Computed elastic constant C44 and mean nearest-neighbour distance of crystals that contain niobium

Below are the elastic constant C44 and mean nearest-neighbour distance of 15 crystals that contain niobium. All values were calculated at the PET-OMAD-S level with UPET 0.3.1.

| crystal | structure | C44 (GPa) | mean nearest-neighbour distance (Å) |
|---|---|---|---|
| Ta3Nb | P4/mmm | 23.47 | 2.8405 |
| Ta2Nb2C3 | R3m | 26.19 | 2.1841 |
| NaNbO3 | R-3 | 27.13 | 1.9894 |
| NbAu7 | Im-3m | 48.69 | 2.8112 |
| NbSiGeC | P3m1 | 50.32 | 2.0946 |
| TaNb2Ru3 | P4/mmm | 56.49 | 2.6995 |
| NbV5C3 | P31m | 57.80 | 2.0056 |
| Ta3Nb3Pb2 | R32 | 60.83 | 2.7288 |
| NbAlCu2 | Heusler | 63.36 | 2.6158 |
| Nb3Sb | Pm-3n | 72.45 | 2.6969 |
| TaNbN | P4/nmm | 78.43 | 2.1967 |
| TaNbP2 | P-6 | 81.58 | 2.4211 |
| TaNbWC3 | P3m1 | 185.61 | 2.1957 |
| TaNb2N3 | R32 | 189.09 | 2.2118 |
| TaNb5N6 | P-62m | 192.59 | 2.1874 |

NaNbO3 shows the smallest mean nearest-neighbour distance (1.9894 Å), and Ta3Nb the largest (2.8405 Å). In this set of crystals, the mean nearest-neighbour distance and the elastic constant C44 do not appear to be related in any clear way. For Ta2Nb2C3 the mean nearest-neighbour distance is 2.1841 Å, and for TaNb5N6 it is 2.1874 Å, so the two are close. Their elastic constants C44, however, are 26.19 GPa and 192.59 GPa.